Below are the elastic constant C33, elastic constant C12 and elastic constant C44 of 12 crystals of two elements. The calculations used SevenNet-0 as implemented in SevenNet.

| crystal | C33 (GPa) | C12 (GPa) | C44 (GPa) |
|---|---|---|---|
| TaPt4 (I4/m) | 262.1 | 227.8 | 60.70 |
| Sc2O3 (R-3) | 193.1 | 115.4 | 59.96 |
| SiO2 (P3_221) | 96.8 | -0.8 | 54.64 |
| Ni3B (R-3c) | 236.7 | 164.3 | 44.84 |
| In2O3 (R-3) | 144.9 | 111.5 | 38.25 |
| BeSe (wurtzite) | 135.3 | 45.6 | 33.56 |
| Co3Cu (P-6m2) | 250.9 | 182.5 | 21.08 |
| Co3Cu (R-3m) | 231.9 | 176.5 | 15.17 |
| Cu7Ir (P-6m2) | 257.2 | 121.1 | 11.32 |
| Cu7Ag (P-6m2) | 219.7 | 112.5 | 5.86 |
| NiTe (NiAs type) | 163.9 | 115.4 | 5.63 |
| Au3Bi2 (P-3m1) | 80.6 | 82.4 | 5.56 |

The elastic constant C44 does not follow the elastic constant C33 in any clear way here. Of all entries, TaPt4 has the highest elastic constant C44 (60.70 GPa) and Au3Bi2 the lowest elastic constant C44 (5.56 GPa).